**Crystals that contain niobium: calculated volume per atom and formation energy**

The volume per atom and formation energy shown below for 9 crystals that contain niobium were calculated with PET-OMAD-S, with every run done in UPET 0.3.1.

| crystal | structure | volume per atom (Å³) | formation energy (eV/atom) |
|---|---|---|---|
| NbAlC2 | P6_3mc | 13.039 | 0.12 |
| Hf4Nb2CN5 | P-3m1 | 11.184 | -1.54 |
| Nb3In | Pm-3n | 18.230 | -0.01 |
| Ta3NbC2 | C2/m | 13.648 | -0.63 |
| ZrNb | R-3m | 19.851 | 0.23 |
| HfNbCN | R3m | 11.274 | -1.26 |
| Li2Nb3TeS6 | Amm2 | 19.194 | -1.18 |
| HfNbN2 | R-3m | 10.923 | -1.57 |
| Zr2NbN3 | P-3m1 | 11.337 | -1.71 |

Where the formation energy is higher, the volume per atom is usually larger too. Compare NbAlC2 and Li2Nb3TeS6. The formation energy of NbAlC2 (0.12 eV/atom) is higher than that of Li2Nb3TeS6 (-1.18 eV/atom), but the volume per atom of NbAlC2 (13.039 Å³) is smaller than that of Li2Nb3TeS6 (19.194 Å³). HfNbN2 and ZrNb mark the lower and upper limits of the volume per atom, with 10.923 Å³ and 19.851 Å³ respectively.